### Calculated density, lattice parameter b and lattice parameter a for crystals of space group Pmma that contain nickel

This table holds density, lattice parameter b and lattice parameter a for 7 crystals of space group Pmma that contain nickel. The values come from EAM calculations run in LAMMPS 22 Jul 2025. The mean atomic mass needs no calculation, since the formula already fixes it.

```
crystal     density (g/cm³)  b (Å)  a (Å)  mean atomic mass (u)
FeNi                   8.33   2.50   4.16                    57
FeCoNi2                8.64   3.54   5.02                    58
Fe2CoNi                8.37   3.59   5.03                    57
Fe2CoNi4Pd             9.07   3.60   5.10                    64
FeNi2Pt               13.12   3.56   5.11                    92
Fe4Co2NiPd             8.79   3.62   5.14                    63
FeNi2Au               12.16   3.56   5.33                    93
```

Crystals with a higher mean atomic mass mostly have a larger lattice parameter a as well. FeCoNi2 and Fe2CoNi go against this. The mean atomic mass is 58 u for FeCoNi2 and 57 u for Fe2CoNi, while the lattice parameter a is 5.02 Å for FeCoNi2 and 5.03 Å for Fe2CoNi, so FeCoNi2 has the smaller lattice parameter a despite its higher mean atomic mass.